Change in volume per atom, distance to the site's neighbours and density of states near the Fermi level of point defects in crystals that contain germanium

For 10 point defects in crystals that contain germanium, the change in volume per atom, distance to the site's neighbours and density of states near the Fermi level were obtained from r2SCAN calculations carried out in VASP 6.6.1, and the results are compiled below.

```
crystal    crystal structure                      defect  change in volume (%)  mean distance to neighbours (Å)  DOS within 0.4 eV of the Fermi level (states/eV per atom)
Ti2SiGe                 C2/m                      25% In                 3.217                             2.87                                                        0.6
Ti2Si3Ge                P2/c                      25% Nb                 0.830                             2.87                                                        0.3
PdPtGe                    Pm                    16.7% Zn                 0.064                             2.77                                                        0.2
Ca2Ge2Sn              P4/mbm                      25% Sb                 5.822                             2.66                                                        0.3
SrPd2Ge2              I4/mmm  Au-doped, cell of 25 atoms                 0.764                             2.59                                                        0.5
Ge7Sn                   Amm2                    14.3% As                 3.208                             2.55                                                        0.2
Si3Ge3Sn2               P3m1                    8.33% Al                 0.474                             2.54                                                        0.1
GeSn3C2               P6_3mc                    5.56% Ga                -1.777                             2.15                                                        0.1
Si2GeC                 P-4m2                      25% Al                 1.585                             2.06                                                        0.1
Si4GeC3                 Pmm2                     16.7% N                 0.479                             2.00                                                        0.1
```

The mean distance to the site's neighbours is 2.07 Å for the 3 members that contain carbon and 2.69 Å for the remainder of the set. A broad positive correlation between distance to the site's neighbours and density of states near the Fermi level is observed, with a larger distance to the site's neighbours mostly going together with a higher density of states near the Fermi level. An exception is provided by PdPtGe with 16.7% Zn and Au-doped SrPd2Ge2: PdPtGe with 16.7% Zn has the larger distance to the site's neighbours (2.77 Å against 2.59 Å), yet its density of states near the Fermi level is lower (0.2 states/eV per atom against 0.5 states/eV per atom).